Films with (0001) faces, calculated mean nearest-neighbour distance and surface energy

Calculated mean nearest-neighbour distance and surface energy of 9 films with (0001) faces (PET-OMat-S, UPET 0.3.1).

```
crystal,crystal structure,film,mean nearest-neighbour distance (Å),surface energy (J/m²)
Pb(0001),hcp,8.9 Å,3.4948,0.27
Sr3CrN3(0001),P6_3/m,10.5 Å,2.0980,0.46
Sr3GaN3(0001),P6_3/m,10.7 Å,2.2079,0.47
TiGe(0001),P6_3/mmc,15.2 Å,2.5217,1.15
VGe2(0001),P6_222,4.4 Å,2.5132,1.26
Ni(0001),hcp,6.1 Å,2.4618,1.97
Rh(0001),hcp,6.5 Å,2.6603,2.05
TiNi3(0001),P6_3/mmc,10.3 Å,2.4853,2.07
Fe2Ni9Pt(0001),P-3m1,6.2 Å,2.5099,2.21
```

No clear link between mean nearest-neighbour distance and surface energy appears in these data. With mean nearest-neighbour distance values of 2.5132 Å and 2.5099 Å, VGe2(0001) and Fe2Ni9Pt(0001) are close, yet their surface energy differs clearly: 1.26 J/m² against 2.21 J/m². Of all entries, Pb(0001) has the largest mean nearest-neighbour distance and Sr3CrN3(0001) the smallest mean nearest-neighbour distance, at 3.4948 Å and 2.0980 Å.